Crystals that contain oxygen: minimum direct gaps

Let us work through a set of 12 crystals that contain oxygen. Their minimum direct gaps were calculated with FLEUR at the LDA level and are listed below. Keep in mind that the geometries come from an earlier relaxation with r2SCAN. Unlike the other columns, the mean atomic mass was not calculated with the method above but worked out from the formula.

```
crystal	structure	mean atomic mass (u)	minimum direct gap (eV)
Hf3SnO8	Pm-3m	65.2	0.300
Li2NbVO6	Fm-3m	25.4	0.538
GaCuO2	R-3m	41.3	1.703
MgSn2TeO6	Fm-3m	48.5	2.222
KNbO3	Amm2	36.0	2.878
LaAgO2	R-3m	69.7	3.024
ZrHf2O6	Immm	60.5	3.395
ZrHfO4	R-3m	55.6	3.492
CaO	rock salt	28.0	3.856
Lu2O3	R-3c	79.6	3.893
Zr3HfO8	I-42m	48.3	4.120
ZrHfO4	P-4m2	55.6	4.272
```

The largest minimum direct gap in the table belongs to ZrHfO4 (P-4m2) (4.272 eV). The smallest belongs to Hf3SnO8 (0.300 eV). In this set of crystals, knowing the mean atomic mass tells us little about the minimum direct gap. If we pick out the 4 crystals that contain zirconium, their mean minimum direct gap is 3.820 eV, compared with 2.302 eV for the remaining ones.